### Table of elastic constant C33 and mean nearest-neighbour distance for crystals that contain cadmium

Calculations with Stillinger-Weber in LAMMPS 22 Jul 2025 gave elastic constant C33 and mean nearest-neighbour distance for 9 crystals that contain cadmium. The table collects the results.

| crystal | structure | C33 (GPa) | mean nearest-neighbour distance (Å) |
|---|---|---|---|
| Cd3TeS2 | I-4m2 | 88.8 | 2.586 |
| HgCdSe2 | P3m1 | 91.1 | 2.623 |
| Cd3TeSeS | P3m1 | 96.8 | 2.604 |
| Zn5Cd2Se7 | R3m | 96.9 | 2.471 |
| Cd4HgSe5 | R3m | 97.0 | 2.621 |
| Cd3TeS2 | P3m1 | 103.1 | 2.566 |
| Cd5HgSe4S2 | P3m1 | 104.3 | 2.575 |
| Zn4Cd3Se3S4 | R3m | 131.6 | 2.425 |
| Zn4Cd4SeS7 | P3m1 | 134.8 | 2.415 |

The mean nearest-neighbour distance ranges from 2.415 Å for Zn4Cd4SeS7 to 2.623 Å for HgCdSe2. A higher elastic constant C33 mostly goes with a smaller mean nearest-neighbour distance. This is a tendency, not a strict rule. One exception is Cd4HgSe5. Its elastic constant C33 of 97.0 GPa exceeds the 88.8 GPa of Cd3TeS2 (I-4m2). Its mean nearest-neighbour distance, 2.621 Å, is nevertheless larger than the 2.586 Å of Cd3TeS2 (I-4m2).